The table lists the volume per atom and net spin moment per atom of 11 crystals that contain iodine, calculated with PBE+U in VASP. No calculation is involved in the mean atomic mass. It is fixed by the formula.

```
crystal	structure	volume per atom (Å³)	net moment per atom (μB)	mean atomic mass (u)
BaEu3I8	I4/mmm	44.4	1.8	134
CsEuI3	P6_3/mmc	53.1	1.4	133
Na3GdI6	C2	41.6	0.7	99
VTl2I6O18	P-1	17.0	0.0	56
MnAg3I6O18	P-1	15.5	0.1	51
Cs2MnI6O18	R-3	17.9	0.1	51
Rb2MnI6O18	R-3	16.9	0.1	47
Rb2VI6O18	P-1	17.1	0.0	47
MnI3O9	P2_1	15.8	0.3	45
MnIO4	Pnma	13.9	0.7	41
LiCr2IO6	P-31m	10.9	0.0	33
```

The volume per atom ranges from 10.9 Å³ for LiCr2IO6 to 53.1 Å³ for CsEuI3. A larger volume per atom mostly goes with a higher mean atomic mass.

Rb2MnI6O18 and MnAg3I6O18 do not follow this: Rb2MnI6O18 has the larger volume per atom (16.9 Å³ against 15.5 Å³), but its mean atomic mass is lower (47 u against 51 u). Averaged over the 8 crystals that contain oxygen, the volume per atom is 15.6 Å³, against 46.4 Å³ for the rest.